# Calculated mean nearest-neighbour distance, density and minimum direct gap of crystals that contain titanium

The table gives the mean nearest-neighbour distance, density and minimum direct gap calculated for 9 crystals that contain titanium. The calculations were performed with CP2K at the rev-vdW-DF2 level.

```
crystal	mean nearest-neighbour distance (Å)	density (g/cm³)	minimum direct gap (eV)
TiSi2O6 (C222)	1.6478	2.340	4.172
TiSiC2 (R3m)	1.9368	3.522	1.351
HfTiPb2O6 (I4mm)	2.0928	9.098	2.538
TiO2 (Pbcn)	1.8777	4.266	2.632
TiPtS4 (P2/m)	2.4200	5.436	0.467
TiGeO4 (P2_1/c)	1.9262	4.992	1.407
TiC (zinc blende)	2.0422	3.791	0.402
HfTiO4 (P-42_1m)	1.9779	7.040	2.342
MgTiO3 (R-3)	1.9140	3.793	3.577
```

The mean nearest-neighbour distance ranges from 1.6478 Å for TiSi2O6 to 2.4200 Å for TiPtS4. A tendency for the minimum direct gap to be smaller in crystals whose mean nearest-neighbour distance is larger can be seen in the table. A deviation is observed for HfTiPb2O6 compared with TiSiC2. Its mean nearest-neighbour distance is larger (2.0928 Å against 1.9368 Å), but its minimum direct gap (2.538 eV) is larger than that of TiSiC2 (1.351 eV).